# Calculated band gap and effective hole mass for crystals that contain tellurium

The numbers in this table are calculated, not measured: band gap and effective hole mass for 12 crystals that contain tellurium, from PBE runs in FLEUR. The crystal structures were relaxed beforehand with PBEsol. The column for mean atomic mass is just taken from the formula, no calculation involved.

| crystal | band gap (eV) | hole mass (mₑ) | mean atomic mass (u) |
|---|---|---|---|
| BaLiTeF (P4/nmm) | 2.655 | 0.65 | 72.72 |
| K2TeBr3Cl3 (R3m) | 2.116 | 1.56 | 61.32 |
| CaPbTe2 (R-3m) | 1.482 | 0.25 | 125.62 |
| MgCdTe2 (R3m) | 1.381 | 0.27 | 97.98 |
| MgCd2Te3 (P3m1) | 1.148 | 0.23 | 105.32 |
| KAgTe (P4/nmm) | 0.831 | 0.33 | 91.52 |
| GaInTe5 (I-4) | 0.816 | 0.30 | 117.51 |
| NaLiIn2Te4 (I422) | 0.505 | 0.45 | 96.25 |
| NaSbTe2 (P3m1) | 0.448 | 0.13 | 99.99 |
| NaSbTeSe (P3m1) | 0.371 | 0.09 | 87.83 |
| Zn2HgTe3 (P6_3mc) | 0.344 | 0.11 | 119.02 |
| MgHgTe2 (P3m1) | 0.331 | 0.13 | 120.02 |

In most cases the crystal with the larger band gap also has the larger effective hole mass. Not every pair follows it. For CaPbTe2 the band gap is 1.482 eV and for NaLiIn2Te4 it is 0.505 eV, but the effective hole mass of CaPbTe2 (0.25 mₑ) is smaller than that of NaLiIn2Te4 (0.45 mₑ). MgCdTe2 and KAgTe are another exception: MgCdTe2 has the larger band gap (1.381 eV against 0.831 eV), yet its effective hole mass is smaller than that of KAgTe (0.27 mₑ against 0.33 mₑ). The effective hole mass runs from 0.09 mₑ for NaSbTeSe up to 1.56 mₑ for K2TeBr3Cl3.